Maximum atomic spin moments for a set of crystals that contain vanadium

For 6 crystals that contain vanadium, the maximum atomic spin moments were calculated with PBEsol, using Quantum ESPRESSO 7.5, and are collected in the table that follows. All structures entered the calculations in the form obtained from an earlier relaxation with PBE+D3(BJ). The mean atomic mass is given for reference. It is determined by the formula rather than by the calculations.

| crystal | max. spin moment of an atom (μB) | mean atomic mass (u) |
|---|---|---|
| Ta3VTe8 (P3m1) | 0.778 | 135 |
| TaVSe2S2 (P3m1) | 0.671 | 76 |
| VWTeS3 (P3m1) | 0.465 | 76 |
| VInSe4 (P2/m) | 0.415 | 80 |
| VS2 (P6_3/mmc) | 0.414 | 38 |
| VW3SeS7 (P3m1) | 0.330 | 75 |

On the whole, crystals with a larger maximum atomic spin moment also have a higher mean atomic mass. One exception is TaVSe2S2. Its maximum atomic spin moment of 0.671 μB exceeds the 0.415 μB of VInSe4, while its mean atomic mass, at 76 u, is lower than that of VInSe4, at 80 u. The maximum atomic spin moment ranges from 0.330 μB for VW3SeS7 to 0.778 μB for Ta3VTe8. For VInSe4 and VS2, the maximum atomic spin moments are nearly equal (0.415 μB, 0.414 μB), whereas the mean atomic masses, 80 u and 38 u, differ markedly.